### Calculated band gaps of crystals that contain zinc

Listed below are the band gaps of 11 crystals that contain zinc, as calculated with r2SCANh using VASP. The crystal structures were relaxed beforehand with PBEsol. The column for the mean atomic mass contains no calculated results, since this quantity is determined by the formula.

\begin{tabular}{lrr}
\hline
crystal & band gap (eV) & mean atomic mass (u) \\
\hline
ZnS (P6\_3mc) & 3.5 & 49 \\
MgZnO2 (P-4m2) & 3.4 & 30 \\
Zn2SeS (P-4m2) & 2.9 & 60 \\
Zn3Te2Se (I-4m2) & 2.3 & 88 \\
MgZnPI (P3m1) & 1.9 & 62 \\
MgZnAsI (P3m1) & 1.4 & 73 \\
Li4ZnCd3As4 (P-43m) & 1.2 & 61 \\
ZnCdCu4Sn2S8 (P-42m) & 1.0 & 58 \\
ZnHgSe2 (P3m1) & 0.8 & 106 \\
MgZnSbI (P3m1) & 0.6 & 85 \\
MgZnBiI (P3m1) & 0.4 & 106 \\
\hline
\end{tabular}

In general, a higher mean atomic mass is accompanied by a smaller band gap. An exception to this trend is Zn3Te2Se: its mean atomic mass is higher than that of ZnCdCu4Sn2S8 (88 u vs 58 u), yet its band gap is larger (2.3 eV vs 1.0 eV). Although the mean atomic masses of Zn2SeS and Li4ZnCd3As4 are almost equal, at 60 u and 61 u, their band gaps are clearly different, at 2.9 eV and 1.2 eV.